# Computed electron affinity and minimum direct gap of films with (11-20) faces

The electron affinity and minimum direct gap of 14 films with (11-20) faces were calculated with LDA in Quantum ESPRESSO and are listed below. All structures were first relaxed with r2SCAN.

<table>
<tr><th>crystal</th><th>crystal structure</th><th>film</th><th>electron affinity (eV)</th><th>minimum direct gap (eV)</th></tr>
<tr><td>CdHgS2(11-20)</td><td>R3m</td><td>8.3 Å</td><td>5.0</td><td>1.0</td></tr>
<tr><td>Cd2TeSe(11-20)</td><td>P3m1</td><td>8.9 Å</td><td>4.4</td><td>1.4</td></tr>
<tr><td>HgCdTe2(11-20)</td><td>P3m1</td><td>9.2 Å</td><td>4.4</td><td>1.0</td></tr>
<tr><td>Al3AsPN(11-20)</td><td>P3m1</td><td>7.3 Å</td><td>4.3</td><td>1.2</td></tr>
<tr><td>GaHgSbTe(11-20)</td><td>R3m</td><td>4.4 Å</td><td>4.2</td><td>1.4</td></tr>
<tr><td>Zn2BeS3(11-20)</td><td>P3m1</td><td>5.5 Å</td><td>4.1</td><td>2.5</td></tr>
<tr><td>AlInAsP(11-20)</td><td>P3m1</td><td>8.2 Å</td><td>4.1</td><td>1.6</td></tr>
<tr><td>SiGe(11-20)</td><td>wurtzite</td><td>11.9 Å, H-capped</td><td>3.5</td><td>1.4</td></tr>
<tr><td>CaCuP(11-20)</td><td>P6_3/mmc</td><td>8.0 Å</td><td>3.2</td><td>0.7</td></tr>
<tr><td>Ca2BrN(11-20)</td><td>R-3m</td><td>3.7 Å</td><td>2.2</td><td>1.1</td></tr>
<tr><td>Li2HCl(11-20)</td><td>R-3m</td><td>5.0 Å</td><td>2.1</td><td>3.2</td></tr>
<tr><td>K2PtC2(11-20)</td><td>P-3m1</td><td>10.2 Å</td><td>2.0</td><td>0.6</td></tr>
<tr><td>Cs2O(11-20)</td><td>R-3m</td><td>10.3 Å</td><td>1.8</td><td>0.8</td></tr>
<tr><td>CsClO3(11-20)</td><td>R3m</td><td>9.5 Å</td><td>1.3</td><td>5.3</td></tr>
</table>

Range of the electron affinity: from 1.3 eV for CsClO3(11-20) to 5.0 eV for CdHgS2(11-20). No clear link between minimum direct gap and electron affinity is visible here. Mean electron affinity: 4.6 eV for the 3 crystals that contain cadmium, 3.0 eV for the rest.